Here we compare 8 crystals of space group Cm that contain selenium by their mean nearest-neighbour distance, maximum atomic spin moment and lattice parameter b. The values are not measured but calculated, with PBEsol in VASP.

| crystal | mean nearest-neighbour distance (Å) | max. spin moment of an atom (μB) | b (Å) |
|---|---|---|---|
| Mn2BiSbSe4I2 | 2.6811 | 4.25 | 4.035 |
| MnCdSe2 | 2.5193 | 4.14 | 4.213 |
| Mn2TeSe | 2.5011 | 4.01 | 4.219 |
| Mn2CuSbSe4 | 2.4397 | 3.92 | 4.088 |
| MnCdSeS | 2.4223 | 4.10 | 4.111 |
| MnHgSeS | 2.4189 | 4.06 | 4.131 |
| Mn2CuAsSe4 | 2.4045 | 3.89 | 4.032 |
| NbVSe5 | 2.3503 | 0.82 | 4.839 |

On the whole, the mean nearest-neighbour distance is larger where the maximum atomic spin moment is larger, though the tendency is not without exceptions. An exception is MnCdSeS: its maximum atomic spin moment is larger than that of Mn2TeSe (4.10 μB against 4.01 μB), yet its mean nearest-neighbour distance is smaller (2.4223 Å against 2.5011 Å). Likewise, MnHgSeS and Mn2CuSbSe4 do not follow the pattern. The maximum atomic spin moment of MnHgSeS is larger than that of Mn2CuSbSe4 (4.06 μB and 3.92 μB respectively), whereas its mean nearest-neighbour distance is smaller (2.4189 Å against 2.4397 Å). The largest maximum atomic spin moment in the table belongs to Mn2BiSbSe4I2, at 4.25 μB, and the smallest to NbVSe5, at 0.82 μB. Calculations of this kind do not show whether all of these crystals can actually be made, and some of them exist only on paper.